The values below are formation energy and net spin moment per atom of 13 crystals of space group I4_1md, computed with PBE as implemented in VASP 6.6.1. The mean atomic mass is not a calculated result but follows from the formula.

| crystal | formation energy (eV/atom) | mean atomic mass (u) | net moment per atom (μB) |
|---|---|---|---|
| TiNbO4 | -2.81 | 34 | 0.115 |
| TaVO4 | -2.62 | 49 | 0.333 |
| NbCrO4 | -2.40 | 35 | 0.500 |
| FeSbO4 | -1.32 | 40 | 0.498 |
| CaNiAs | -0.82 | 58 | 0.000 |
| ScMnP | -0.72 | 44 | 0.000 |
| Sr3Ni3SbAs2 | -0.71 | 79 | 0.000 |
| NdAlGe | -0.65 | 81 | 1.157 |
| CaNiSb | -0.64 | 74 | 0.000 |
| SmAlGe | -0.58 | 83 | 1.944 |
| PrAlSn | -0.54 | 96 | 0.819 |
| La2Al7Ni | -0.50 | 53 | 0.000 |
| CrFeB2 | -0.43 | 32 | 0.484 |

A mean net spin moment per atom of 0.980 μB holds for the 4 crystals that contain aluminium, and a mean of 0.214 μB for all others. The mean atomic mass does not follow the net spin moment per atom in any clear way here.